Crystals of space group P3m1 that contain carbon compared by lattice parameter a and formation energy

The table lists the lattice parameter a and formation energy of 9 crystals of space group P3m1 that contain carbon, all calculated with LDA in Quantum ESPRESSO.

```
crystal    a (Å)  formation energy (eV/atom)
TaCrWC     2.972                       0.055
Si3GeC4    3.091                      -0.119
Si3SnC4    3.174                       0.105
HfSiSnC    3.188                       0.360
ZrSi2C3    3.198                      -0.033
Si3PbC4    3.201                       0.351
Nb4As3C    3.268                      -0.476
Hf2GeSnC2  3.441                       0.143
TiNb2WC4   3.580                      -0.043
```

Knowing the lattice parameter a of a crystal in this table tells us little about its formation energy. Going down the group in Si3GeC4 3.091 Å, Si3SnC4 3.174 Å, Si3PbC4 3.201 Å, the lattice parameter a increases every time.